# Elemental crystals and their density and volume per atom

The table below lists density and volume per atom for 11 elemental crystals. All values were calculated with SCAN in JDFTx 1.7.0.

| crystal | structure | density (g/cm³) | volume per atom (Å³) |
|---|---|---|---|
| Be | hcp | 1.88 | 8.0 |
| Pd | bcc | 11.96 | 14.8 |
| Pt | bcc | 21.10 | 15.3 |
| Mo | bcc | 10.29 | 15.5 |
| Al | fcc | 2.78 | 16.1 |
| Al | bcc | 2.65 | 16.9 |
| Ti | fcc | 4.57 | 17.4 |
| Ga | Pm-3m | 6.47 | 17.9 |
| As | R-3m | 5.54 | 22.4 |
| Pb | bcc | 11.81 | 29.1 |
| Te | R-3m | 7.03 | 30.1 |

Te has the largest volume per atom in the table, at 30.1 Å³. Be has the smallest, at 8.0 Å³. I see no clear relation between density and volume per atom in this table. The density of a crystal is its mean atomic mass divided by its volume per atom. With u and Å³ as units, the ratio times 1.6605 is in g/cm³. The density hardly differs between Pd and Pb (11.96 g/cm³ and 11.81 g/cm³). The volume per atom does: 14.8 Å³ for Pd, 29.1 Å³ for Pb.